We calculated the maximum atomic spin moment and density of states near the Fermi level of 8 crystals that contain tin. The method was r2SCAN, and the program was VASP. Before these calculations, all structures had been relaxed with PBEsol.

| crystal | structure | max. spin moment of an atom (μB) | DOS within 0.2 eV of the Fermi level (states/eV per atom) |
|---|---|---|---|
| GaCuSn2O6 | Pmm2 | 0.2 | 0.14 |
| TiCo2Sn | Heusler | 1.2 | 0.22 |
| Fe2SnPbO6 | Fm-3m | 3.3 | 0.29 |
| Co3Sn2S2 | R-3m | 0.4 | 0.30 |
| V2SnPbO6 | Fm-3m | 1.1 | 0.31 |
| RuSnPb2O6 | I4/m | 1.4 | 0.36 |
| FeCo2Sn3 | Cmmm | 2.5 | 0.55 |
| Ce3Sn | Cu3Au type | 1.0 | 1.88 |

Of all crystals listed, Ce3Sn has the highest density of states near the Fermi level (1.88 states/eV per atom). GaCuSn2O6 has the lowest density of states near the Fermi level (0.14 states/eV per atom). Within this set, the density of states near the Fermi level does not follow the maximum atomic spin moment in any evident way.